This table covers 8 crystals of space group Immm that contain oxygen. Their band gaps were calculated in Quantum ESPRESSO at the LDA level. All crystal structures used here come from an earlier relaxation with r2SCAN. Unlike the other columns, the mean atomic mass follows directly from the formula.

\begin{tabular}{lrr}
\hline
crystal & mean atomic mass (u) & band gap (eV) \\
\hline
Zr2HfSiO8 & 43.08 & 2.42 \\
Hf3SiO8 & 57.63 & 2.69 \\
HfTi2SiO8 & 35.86 & 1.82 \\
Ba2CuO3 & 64.37 & 0.00 \\
HfSiGe2O8 & 39.99 & 2.39 \\
HfSiSn2O8 & 47.67 & 2.08 \\
TiTa2NbO8 & 52.56 & 0.00 \\
SiGeSn2O8 & 38.84 & 1.50 \\
\hline
\end{tabular}

Averaged over the 5 entries that contain hafnium, the band gap is 2.28 eV. For the rest it is 0.50 eV. For these crystals, knowing the band gap says little about the mean atomic mass. Band gaps calculated with LDA are usually smaller than measured ones.